I calculated the density and volume per atom of 15 crystals that contain phosphorus with PBE+D3(BJ), using SIESTA, and collect the results in the table below. The mean atomic mass is given for reference and comes from the chemical formula, not from any calculation.

```
crystal     structure  density (g/cm³)  mean atomic mass (u)  volume per atom (Å³)
AlBP2           P-4m2            2.616                  24.9                  15.8
Si3P4          P6_3/m            2.307                  29.7                  21.4
Al8SbP7            Cm            2.683                  34.7                  21.4
Al6Ga2SbP7         Cm            3.094                  40.0                  21.5
ZnCdP2S6           C2            3.472                  43.2                  20.7
Al2Ga2AsP3       Fmm2            3.555                  45.2                  21.1
Na6BiP           R-3m            3.370                  47.2                  23.3
AlGa2InP4       I-42m            3.859                  50.6                  21.8
Ga8As3P5           Pm            4.509                  58.6                  21.6
Al6Sb3As2P       P31m            3.807                  59.0                  25.7
CaCd2P2         P-3m1            4.986                  65.4                  21.8
GaIn3As2P2        R3m            4.969                  78.2                  26.1
GaIn3As2P2         Pm            4.971                  78.2                  26.1
AlIn3As3P        P3m1            4.898                  78.4                  26.6
In4As3P            Pm            5.243                  89.4                  28.3
```

As a rule, though not without exception, a crystal with a higher mean atomic mass also has a higher density here. The trend breaks down for AlIn3As3P relative to CaCd2P2. Its mean atomic mass is higher, at 78.4 u against 65.4 u, but its density is lower, at 4.898 g/cm³ against 4.986 g/cm³. Averaged over the 5 crystals that contain indium, the density is 4.788 g/cm³. For the other crystals the mean is 3.440 g/cm³.